All values of formation energy, effective hole mass, density and minimum direct gap in the table refer to 8 crystals of space group I4/mmm that contain sulfur and were computed with VASP at the r2SCAN level.

| crystal | formation energy (eV/atom) | hole mass (mₑ) | density (g/cm³) | minimum direct gap (eV) |
|---|---|---|---|---|
| Li6SeS2 | -1.51 | 0.749 | 2.12 | 3.9 |
| NaAgS | -0.72 | 1.104 | 3.28 | 2.9 |
| MgPb2SeS2 | -0.92 | 0.422 | 6.47 | 1.6 |
| BaAg2S2 | -1.04 | 0.961 | 6.10 | 1.5 |
| SrCu2S2 | -1.07 | 1.514 | 5.19 | 1.4 |
| MgGe2SeS2 | -0.59 | 0.103 | 4.34 | 0.7 |
| Pb5Te4S | -0.52 | 0.132 | 7.90 | 0.7 |
| SnPb4Se2S3 | -0.61 | 0.142 | 7.27 | 0.4 |

The formation energy tends to decrease as the effective hole mass increases, so that crystals whose effective hole mass is larger mostly show a lower formation energy. Not all pairs follow the trend. For NaAgS, the effective hole mass is larger than for Li6SeS2 (1.104 mₑ against 0.749 mₑ), while the formation energy of NaAgS (-0.72 eV/atom) is higher than that of Li6SeS2 (-1.51 eV/atom). Of all entries, SrCu2S2 shows the largest effective hole mass, 1.514 mₑ, and MgGe2SeS2 the smallest, 0.103 mₑ.